Films with (11-20) faces that contain carbon compared by density of states near the Fermi level and work function

Below are WC values of density of states near the Fermi level and work function for 13 films with (11-20) faces that contain carbon, obtained with SIESTA. Geometries come from an earlier relaxation with PBE.

| crystal | crystal structure | film | DOS within 0.2 eV of the Fermi level (states/eV per atom) | work function (eV) |
|---|---|---|---|---|
| Si2GeC(11-20) | R3m | 5.2 Å | 0.323 | 4.8 |
| MoSi3C4(11-20) | P3m1 | 4.7 Å | 0.305 | 4.8 |
| Si5C3(11-20) | R3m | 4.8 Å | 0.255 | 4.6 |
| Si4Ge2SnC3(11-20) | R3m | 5.3 Å | 0.227 | 4.4 |
| Ta3V2WC6(11-20) | – | 9 Å, W at the surface | 0.442 | 4.3 |
| GeSnC2(11-20) | R3m | 6.8 Å | 0.179 | 4.3 |
| Ta3V2MoC6(11-20) | – | 9 Å, Mo at the surface | 0.459 | 4.2 |
| TaVC2(11-20) | – | 9 Å, V at the surface | 0.456 | 3.9 |
| ScVC2(11-20) | R-3m | 4.6 Å | 0.582 | 3.7 |
| TiNb3C2N2(11-20) | P-6m2 | 6.1 Å | 0.560 | 3.6 |
| HfTa3V2C6(11-20) | – | 9 Å, Hf at the surface | 0.474 | 3.4 |
| Ti2CN(11-20) | R-3m | 7.6 Å | 0.347 | 3.4 |
| Ti2AlC(11-20) | P6_3/mmc | 7.7 Å | 0.799 | 2.8 |

A larger work function tends to go with a lower density of states near the Fermi level. Si2GeC(11-20) and GeSnC2(11-20) run against this trend. The work function of Si2GeC(11-20) is larger (4.8 eV against 4.3 eV), but its density of states near the Fermi level is higher (0.323 states/eV per atom against 0.179 states/eV per atom). Ta3V2MoC6(11-20) likewise departs from the trend relative to Ti2CN(11-20), combining a larger work function (4.2 eV vs. 3.4 eV) with a higher density of states near the Fermi level (0.459 states/eV per atom vs. 0.347 states/eV per atom).